For this exercise we take 9 films that contain cobalt and tabulate their density of states near the Fermi level and net spin moment per atom, values that were calculated with r2SCAN using the unnamed plane-wave code. We start from structures that had already been relaxed with PBEsol.

| crystal | crystal structure | film | DOS within 0.2 eV of the Fermi level (states/eV per atom) | net moment per atom (μB) |
|---|---|---|---|---|
| FeCoB2(100) | I-4m2 | 5.8 Å | 0.54 | 0.610 |
| Zn4CoNiPt2(110) | – | 9 Å, Co at the surface | 0.32 | 0.235 |
| Co2Pd4Si3(010) | Amm2 | 20.6 Å | 0.45 | 0.221 |
| MnCoTeC(100) | Pmn2_1 | 8.8 Å | 0.42 | 0.617 |
| CoRh(10-11) | R-3m | 6.7 Å | 1.26 | 1.365 |
| AlCo2Cu(001) | C2/c | 4.1 Å | 0.58 | 0.866 |
| VCo6Ge6(10-11) | P6/mmm | 11.2 Å | 0.71 | 0.717 |
| MnCo2Si(110) | Heusler | 3.9 Å | 0.71 | 1.451 |
| MnAlInCo(110) | – | 8 Å, In at the surface | 0.60 | 0.851 |

The density of states near the Fermi level and the net spin moment per atom tend to rise together: where the density of states near the Fermi level is higher, the net spin moment per atom is usually larger too. A case that runs against it is VCo6Ge6(10-11), whose density of states near the Fermi level of 0.71 states/eV per atom exceeds the 0.58 states/eV per atom of AlCo2Cu(001), while its net spin moment per atom of 0.717 μB is smaller than the value for AlCo2Cu(001), 0.866 μB. The density of states near the Fermi level is highest for CoRh(10-11), at 1.26 states/eV per atom, and lowest for Zn4CoNiPt2(110), at 0.32 states/eV per atom.